Listed here are 8 crystals that contain mercury together with their volume per atom and elastic constant C33. The values come from r2SCAN calculations run in the unnamed code.

```
crystal     structure  volume per atom (Å³)  C33 (GPa)
In2HgTe4        I-42m                 36.04      36.56
Ga2HgTe4        I-42m                 32.41      41.45
MgHgTeSe         P3m1                 30.99      67.86
CdHgTeSe         P3m1                 32.20      71.02
Hg4TeSe3         P3m1                 31.05      77.39
Cu2HgSiSe4      I-42m                 22.52      82.64
Cd2HgSe2S        P3m1                 27.88      84.59
MgZnHgO3         P3m1                 13.40     240.14
```

As a rule, the volume per atom is smaller where the elastic constant C33 is higher, though the trend is not strict. For CdHgTeSe and MgHgTeSe, the relation is reversed. The elastic constant C33 of CdHgTeSe is higher (71.02 GPa against 67.86 GPa), but its volume per atom is larger (32.20 Å³ against 30.99 Å³). Of all entries, MgZnHgO3 shows the smallest volume per atom, 13.40 Å³, while In2HgTe4 shows the largest, 36.04 Å³. Of the crystals listed, 5 contain tellurium. Their mean volume per atom is 32.54 Å³, compared with 21.27 Å³ for the others.